# Poisson's ratio and entropy at 298 K for a set of crystals of space group I4/mmm

We calculated Poisson's ratio and entropy at 298 K for 13 crystals of space group I4/mmm. The method was PBEsol, and the program was VASP 6.6.1.

```
crystal   Poisson's ratio  entropy at 298 K (J/(K·mol of atoms))
Sc2Al5Rh             0.23                                     26
SrAg2Si2             0.26                                     35
ZrH2                 0.40                                     11
Ca2Bi                0.21                                     42
SrCu2Se2             0.35                                     43
NbPd3                0.32                                     34
HfH2                 0.38                                     14
CaCo2Ge2             0.24                                     29
BaPd2P2              0.30                                     38
Ti4Al3Cu             0.29                                     26
Cs2HgO2              0.33                                     44
LaCo2Si2             0.25                                     27
InPd3                0.36                                     38
```

In these data, the entropy at 298 K does not follow the Poisson's ratio in any clear way. For the Poisson's ratio, Ca2Bi marks the low end of the table and ZrH2 the high end.